For 9 crystals that contain oxygen, the maximum zone-centre phonon frequency without LO shift and minimum optical phonon frequency were calculated with PBEsol in VASP. The results are listed in the table below. No calculation is involved in the mean atomic mass, which follows from the composition given by the formula.

| crystal | structure | max. phonon at Γ, no LO shift (cm⁻¹) | mean atomic mass (u) | min. optical phonon at Γ (cm⁻¹) |
|---|---|---|---|---|
| HfSn3O8 | Cmmm | 753.41 | 55.22 | 96.80 |
| LuAlO3 | R-3c | 762.45 | 49.99 | -76.19 |
| BaSrTiSnO6 | F-43m | 779.00 | 48.75 | -65.21 |
| SrTi2PbO6 | P4/mmm | 779.28 | 48.65 | -122.49 |
| RbLaTiO4 | I4mm | 858.85 | 48.03 | -61.58 |
| Na3BiO4 | Cmmm | 554.21 | 42.74 | 34.23 |
| TiGe3O8 | Cmmm | 810.35 | 32.81 | 119.02 |
| ZnO2 | Pa-3 | 869.84 | 32.46 | 125.68 |
| LiMgBO3 | C2/c | 1288.08 | 15.01 | -99.14 |

In most of the table, where the mean atomic mass is higher, the maximum zone-centre phonon frequency without LO shift is lower. Compare BaSrTiSnO6 (mean atomic mass 48.75 u, maximum zone-centre phonon frequency without LO shift 779.00 cm⁻¹) with Na3BiO4 (mean atomic mass 42.74 u, maximum zone-centre phonon frequency without LO shift 554.21 cm⁻¹). The mean atomic mass is higher for BaSrTiSnO6, but the maximum zone-centre phonon frequency without LO shift is higher, contrary to the tendency. LiMgBO3 has the highest maximum zone-centre phonon frequency without LO shift in the table (1288.08 cm⁻¹). The lowest maximum zone-centre phonon frequency without LO shift is found for Na3BiO4 (554.21 cm⁻¹). Negative entries in the phonon table stand for imaginary frequencies, which indicate that the structure is unstable in the given form.